Crystals of three elements, calculated transverse speed of sound, Young's modulus and density

Listed here are 11 crystals of three elements with their transverse speed of sound, Young's modulus and density. I obtained every value from PET-OMat-S+D3(BJ) calculations run in UPET.

| crystal | transverse speed of sound (km/s) | Young's modulus (GPa) | density (g/cm³) |
|---|---|---|---|
| AlHO2 (Pa-3) | 6.313 | 356.38 | 3.7 |
| B6SbP5 (P31m) | 6.083 | 324.99 | 3.8 |
| CaMg2S3 (P-3m1) | 4.284 | 122.89 | 2.7 |
| Ga4In3P7 (R3m) | 2.916 | 96.44 | 4.4 |
| In2AsP (Pmn2_1) | 2.338 | 72.86 | 5.2 |
| GaIn2As3 (I-4m2) | 2.246 | 70.96 | 5.4 |
| Ga3InSb4 (P-43m) | 2.115 | 63.37 | 5.6 |
| NaLi5Sb2 (P3m1) | 2.702 | 54.65 | 3.2 |
| Cu3SbS3 (R3c) | 1.799 | 48.63 | 5.6 |
| BiSb7Te12 (R3m) | 1.524 | 39.27 | 6.7 |
| Cd2TeSe (R3m) | 1.440 | 32.28 | 5.7 |

On the whole, the transverse speed of sound falls as the density rises, though not for every pair. AlHO2 and CaMg2S3 go against this: AlHO2 has the higher density of the two (3.7 g/cm³ against 2.7 g/cm³), yet its transverse speed of sound is higher (6.313 km/s against 4.284 km/s). There is a further exception in my results. For B6SbP5 I obtain a density of 3.8 g/cm³ and a transverse speed of sound of 6.083 km/s, whereas for NaLi5Sb2 the values are 3.2 g/cm³ and 2.702 km/s. So B6SbP5 has the higher density, yet its transverse speed of sound is higher than that of NaLi5Sb2. The density is highest for BiSb7Te12 and lowest for CaMg2S3.